**Calculated outward shift of the neighbours and defect formation energy of molybdenum vacancies**

The following table gives the calculated outward shift of the neighbours and defect formation energy for each of 9 molybdenum vacancies. All values were obtained with rev-vdW-DF2 in VASP 6.6.1.

```
crystal     crystal structure                                               defect  mean outward shift of neighbours (Å)  defect formation energy (eV)
MoSnS4                  P-6m2                         Mo vacancy, cell of 23 atoms                                   0.1                         5.948
W2Mo2SeS7                P3m1           Mo vacancy (site 1 of 2), cell of 35 atoms                                   0.0                         6.658
Mo4Te2SeS5               P3m1           Mo vacancy (site 4 of 4), cell of 35 atoms                                   0.0                         5.372
WMoTe2Se2               P-6m2                         Mo vacancy, cell of 23 atoms                                   0.0                         4.950
WMoS4                   P-6m2                         Mo vacancy, cell of 23 atoms                                   0.0                         6.733
Mo2TeSeS2                P3m1  Mo vacancy (next to 3 S and 3 Te), cell of 23 atoms                                  −0.1                         3.751
WMo3Te8                  Imm2           Mo vacancy (site 1 of 2), cell of 23 atoms                                  −0.1                         2.937
WMoTe4                   Pmma                         Mo vacancy, cell of 23 atoms                                  −0.1                         3.040
WMoTe2S2                P-6m2                         Mo vacancy, cell of 23 atoms                                  −0.1                         2.530
```

The defect formation energy ranges from 2.530 eV for the Mo vacancy in WMoTe2S2 to 6.733 eV for the Mo vacancy in WMoS4. A general tendency may be observed here: the higher the defect formation energy, the larger, as a rule, the outward shift of the neighbours. Consider, as a counterexample, the Mo vacancy in WMoS4 and the Mo vacancy in MoSnS4. The defect formation energy is 6.733 eV for the Mo vacancy in WMoS4 and 5.948 eV for the Mo vacancy in MoSnS4, whereas the outward shift of the neighbours is 0.0 Å and 0.1 Å, so the outward shift of the neighbours of the Mo vacancy in WMoS4 is smaller despite its higher defect formation energy. The defect energies are for neutral defects, with atoms exchanged with the pure elements.